For 8 crystals that contain tin, the shear modulus and mean nearest-neighbour distance were calculated with MACE-MPA-0, using MACE, and the results are collected in the table.

| crystal | structure | shear modulus (GPa) | mean nearest-neighbour distance (Å) |
|---|---|---|---|
| Si12GeSnC10 | Amm2 | 96 | 1.96 |
| Hf2TiSnO8 | P2 | 47 | 2.02 |
| Ba4TiSn3O12 | Im-3m | 87 | 2.23 |
| Ti6AlSnC2 | Fm-3m | 79 | 2.27 |
| Si3GeSn2 | F222 | 17 | 2.66 |
| NiCuAg4Sn2 | Pm | 22 | 2.81 |
| NiAg2Sn | F-43m | 17 | 2.81 |
| Sn5Sb | Cm | 13 | 3.07 |

In most pairs of crystals, the one with the larger mean nearest-neighbour distance has the lower shear modulus. The tendency does not hold for NiCuAg4Sn2 compared with Si3GeSn2. With 2.81 Å its mean nearest-neighbour distance is larger than the 2.66 Å of Si3GeSn2, while its shear modulus of 22 GPa is higher than 17 GPa.